**Point defects in crystals that contain aluminium, maximum shift of a host atom, maximum atomic spin moment and defect formation energy**

Listed below are the maximum shift of a host atom, maximum atomic spin moment and defect formation energy of 16 point defects in crystals that contain aluminium, as calculated with r2SCAN in the unnamed plane-wave code.

```
crystal	crystal structure	defect	max. shift of a host atom (Å)	max. spin moment of an atom (μB)	defect formation energy (eV)
Al5GaN6	Cm	Ga interstitial, cell of 37 atoms	0.81	0.07	10.291
AlP	zinc blende	P vacancy, cell of 53 atoms	0.13	0.05	3.308
AlGa3P2N2	Cm	Al vacancy, cell of 31 atoms	0.55	0.31	4.346
AlGa3O6	R3	Ga vacancy (site 2 of 3), cell of 39 atoms	0.34	0.56	9.630
AlInAsP	R3m	As vacancy (next to 3 Al and 1 In), cell of 31 atoms	0.72	0.07	4.033
Al2GaInN4	P-42m	In vacancy, cell of 63 atoms	0.05	0.50	5.774
LiAlO2	P4_12_12	Al vacancy, cell of 31 atoms	0.28	0.58	13.507
Al6GaP7	Cm	P vacancy (site 1 of 7), cell of 41 atoms	0.39	0.07	4.764
Sc3AlGa2N6	Cm	Ga vacancy (site 1 of 2), cell of 35 atoms	0.34	0.56	6.907
Al2O3	R-3	Al vacancy (site 1 of 3), cell of 69 atoms	0.15	0.32	5.153
Sc3Al2GaN6	R3	N vacancy (site 2 of 4), cell of 23 atoms	0.09	0.08	4.613
Al5As2P3	I-4m2	Al-on-P antisite (site 1 of 2), cell of 50 atoms	0.20	0.25	4.585
ZnAl3GaCdO8	R3m	Al vacancy, cell of 27 atoms	0.26	0.54	12.131
Sc2AlInO6	R3	In vacancy, cell of 39 atoms	0.33	0.57	8.135
AlGaIn2N4	Pm	Al vacancy, cell of 31 atoms	0.39	0.55	9.419
Ga3AlN4	P3m1	Ga vacancy (site 2 of 3), cell of 31 atoms	0.24	0.58	7.189
```

The maximum atomic spin moment is almost equal for the Al vacancy in LiAlO2 (0.58 μB) and the In vacancy in Sc2AlInO6 (0.57 μB). Their defect formation energy differs clearly, with 13.507 eV against 8.135 eV. Crystals with a larger maximum atomic spin moment mostly have a higher defect formation energy as well. The In vacancy in Al2GaInN4 and the Ga interstitial in Al5GaN6 go against this tendency. With a maximum atomic spin moment of 0.50 μB, the In vacancy in Al2GaInN4 is above the Ga interstitial in Al5GaN6 (0.07 μB), while the defect formation energy of the In vacancy in Al2GaInN4, 5.774 eV, is lower than that of the Ga interstitial in Al5GaN6, 10.291 eV. The mean maximum atomic spin moment is 0.15 μB for the 5 crystals that contain phosphorus and 0.45 μB for all others.